### Calculated formation energy, density of states near the Fermi level and Fermi velocity for crystals that contain tellurium

Below are 8 crystals that contain tellurium. For each, the table gives formation energy, density of states near the Fermi level and Fermi velocity, calculated with PBEsol in ABINIT.

| crystal | formation energy (eV/atom) | DOS within 0.2 eV of the Fermi level (states/eV per atom) | mean Fermi velocity (×10⁵ m/s) |
|---|---|---|---|
| LaTe (rock salt) | -1.608 | 0.7 | 6.366 |
| CeTe (rock salt) | -1.324 | 3.8 | 1.016 |
| GaCuTeO (P3m1) | -0.415 | 0.5 | 4.308 |
| PtTeSe (P3m1) | -0.377 | 0.3 | 5.215 |
| HgSnTeS (P4/mmm) | -0.211 | 0.4 | 7.080 |
| AgSbTe2 (R-3m) | -0.080 | 0.3 | 7.247 |
| CuSbTe2 (R-3m) | -0.011 | 0.3 | 8.756 |
| MgSnTeC (R3m) | 0.550 | 0.2 | 2.892 |

Density of states near the Fermi level and formation energy tend to move in opposite directions. Where the density of states near the Fermi level is higher, the formation energy is mostly lower. Not every crystal fits. CeTe has a higher density of states near the Fermi level than LaTe (3.8 states/eV per atom against 0.7 states/eV per atom), but a higher formation energy (-1.324 eV/atom against -1.608 eV/atom).

A caution: some of these crystals exist only on paper. Calculations of this kind do not show which ones can be made.